**Crystals that contain oxygen: volume per atom, formation energy and maximum atomic spin moment**

The table lists the volume per atom, formation energy and maximum atomic spin moment of 9 crystals that contain oxygen, calculated with PBE+U in VASP. The mean atomic mass is not a calculated result. It follows from the formula.

| crystal | volume per atom (Å³) | mean atomic mass (u) | formation energy (eV/atom) | max. spin moment of an atom (μB) |
|---|---|---|---|---|
| Ni2N2O7 (C2/m) | 9.5 | 23 | -0.487 | 1.80 |
| Y2MgCrO6 (P2_1/c) | 11.3 | 35 | -3.260 | 2.07 |
| Mn3Cu2SbO8 (R-3m) | 11.9 | 39 | -1.668 | 4.24 |
| Zn4InFeO7 (P6_3/mmc) | 12.5 | 42 | -1.790 | 4.32 |
| NbCoAgO4 (P4_322) | 13.0 | 46 | -1.897 | 2.70 |
| Ca3YFeO6 (R-3c) | 13.1 | 33 | -3.044 | 4.22 |
| Ca2FeP2O8 (C2/m) | 13.6 | 25 | -2.966 | 3.75 |
| LaVTeO6 (Cc) | 14.0 | 46 | -2.598 | 1.86 |
| CrIn6Sn2O9 (Fm-3m) | 17.1 | 62 | -1.450 | 3.96 |

Zn4InFeO7 has the largest maximum atomic spin moment in the table, 4.32 μB. Ni2N2O7 has the smallest maximum atomic spin moment, 1.80 μB. Sorting by maximum atomic spin moment does not sort the crystals by mean atomic mass in any clear way. For the 3 crystals that contain iron, the mean maximum atomic spin moment is 4.10 μB. For the rest it is 2.77 μB.